The following 12 films with (11-20) faces that contain ruthenium are listed with their surface energy and mean nearest-neighbour distance, as calculated with MACE-MPA-0 in the program MACE.

```
crystal         crystal structure   film  surface energy (J/m²)  mean nearest-neighbour distance (Å)
ZrRuN2(11-20)                R-3m  8.2 Å                    1.5                                 2.10
NiRu(11-20)                  R-3m  3.9 Å                    2.4                                 2.46
CoNiRu(11-20)                P3m1  5.2 Å                    2.4                                 2.42
RhRu(11-20)                  R-3m  5.4 Å                    2.6                                 2.58
PdRuSi4(11-20)               R-3m  8.1 Å                    1.1                                 2.44
Al4CuRu(11-20)               R-3m  4.1 Å                    1.2                                 2.48
BaRu2O6(11-20)              P-31m  5.3 Å                    0.5                                 1.93
IrRu(11-20)               WC type  5.5 Å                    3.2                                 2.61
NiRuSi4(11-20)               R-3m  5.8 Å                    1.2                                 2.34
TaRu(11-20)                  R-3m  5.8 Å                    2.3                                 2.60
NiRu2(11-20)                P-3m1  5.3 Å                    2.5                                 2.48
RuBiO3(11-20)                 R3c  5.8 Å                    0.8                                 2.02
```

The largest mean nearest-neighbour distance in the table belongs to IrRu(11-20) (2.61 Å), the smallest to BaRu2O6(11-20) (1.93 Å). As a rule, the crystals with the larger mean nearest-neighbour distance are also those whose surface energy is higher.

One counterexample is Al4CuRu(11-20), whose mean nearest-neighbour distance of 2.48 Å is larger than that of CoNiRu(11-20) (2.42 Å), although its surface energy, 1.2 J/m², is lower than the 2.4 J/m² of CoNiRu(11-20). CoNiRu(11-20) and PdRuSi4(11-20) have nearly the same mean nearest-neighbour distance (2.42 Å and 2.44 Å) but clearly different values of the surface energy: 2.4 J/m² and 1.1 J/m².